## A survey of single layers that contain sulfur by calculated mean nearest-neighbour distance and band gap

The table below collects the calculated mean nearest-neighbour distance and band gap of 18 single layers that contain sulfur, obtained with PBE in GPAW.

```
crystal        mean nearest-neighbour distance (Å)  band gap (eV)
Ta2PdSe4S2                                  2.4902           0.00
NbW2SeS5                                    2.4360           0.00
ScAl3In2Te6S3                               2.7049           0.00
MoSnS4                                      2.4600           0.00
Nb2TeS3                                     2.5232           0.00
Sn4Te3S5                                    2.6875           0.00
NbWSeS3                                     2.4529           0.00
TaSnS4                                      2.5001           0.00
TiSnSe2S2                                   2.5197           0.00
NbSn3Se4S4                                  2.5814           0.00
TaNb2MoSe4S4                                2.4888           0.00
HfTiS6                                      2.3059           0.60
Bi2Sb2Te3Se2S                               2.8726           0.66
BiSb3Te2Se3S                                2.8262           0.84
VReSeS3                                     2.3823           1.02
Ga3InTe2SeS                                 2.5375           1.19
Mo2TeSeS2                                   2.4829           1.33
Pt3Se5S                                     2.4800           1.41
```

Judging from this table, the mean nearest-neighbour distance says little about the band gap. TaNb2MoSe4S4 and Pt3Se5S have nearly the same mean nearest-neighbour distance (2.4888 Å and 2.4800 Å) but clearly different band gaps (0.00 eV and 1.41 eV).